Calculated values of electron affinity, ionisation energy and band gap for 6 films that contain yttrium are given below. All runs used r2SCAN in the unnamed code. The crystal structures had been relaxed with PBEsol before these calculations.

```
crystal          crystal structure    film  electron affinity (eV)  ionisation energy (eV)  band gap (eV)
YAlO3(11-20)                  R-3c   7.9 Å                    2.09                   6.736           4.65
Y2Sc2Si3(11-20)              P-6m2   4.7 Å                    3.36                   3.533           0.17
LaLuY2O6(11-20)               P3m1   5.5 Å                    1.12                   4.158           3.04
YScInN3(11-20)                P3m1   5.0 Å                    2.90                   3.630           0.73
Na2CeYSe4(010)                C2/m   4.2 Å                    3.11                   4.038           0.93
Y2O3(100)                     C2/m  11.3 Å                    1.30                   5.362           4.06
```

The band gap was largest for YAlO3(11-20) (4.65 eV) and smallest for Y2Sc2Si3(11-20) (0.17 eV). Every crystal held the same rank in ionisation energy as in band gap. The 3 crystals that contain oxygen had a mean band gap of 3.92 eV. The others had a mean of 0.61 eV.